The table below contains 11 crystals of four elements. For each of them it gives the maximum zone-centre phonon frequency without LO shift and volume per atom, which were calculated with PBE using the unnamed plane-wave code.

```
crystal               max. phonon at Γ, no LO shift (cm⁻¹)  volume per atom (Å³)
Lu2Si3N4O3 (P-42_1m)                                  1044                 11.72
Li2GaInO4 (P-6m2)                                      909                 12.53
Ti2Ge3SnO9 (P4/mmm)                                    821                 12.25
Mg6Zn2PN (P4/mmm)                                      641                 19.64
YCd4BiO4 (P4/mmm)                                      445                 19.01
MgCdSeS (P3m1)                                         292                 26.35
FeNi4Ir2Ge (P4/mmm)                                    263                 12.41
Sr2CuI2Cl4 (I4/mmm)                                    253                 34.88
ZnHgTeS (P-4m2)                                        250                 27.94
GaIn2BiSb2 (Cm)                                        192                 35.40
La2MgCdAg4 (P4/mmm)                                    169                 23.98
```

Crystals with a higher maximum zone-centre phonon frequency without LO shift mostly have a smaller volume per atom, though not in every case. Not every pair follows the trend. Mg6Zn2PN, whose maximum zone-centre phonon frequency without LO shift is higher than that of FeNi4Ir2Ge (641 cm⁻¹ versus 263 cm⁻¹), has a volume per atom of 19.64 Å³, which is larger than the 12.41 Å³ found for FeNi4Ir2Ge. Of all crystals in the table, GaIn2BiSb2 has the largest volume per atom (35.40 Å³) and Lu2Si3N4O3 the smallest (11.72 Å³). Because PBE usually overestimates volumes slightly, the densities it gives are slightly lower than measured.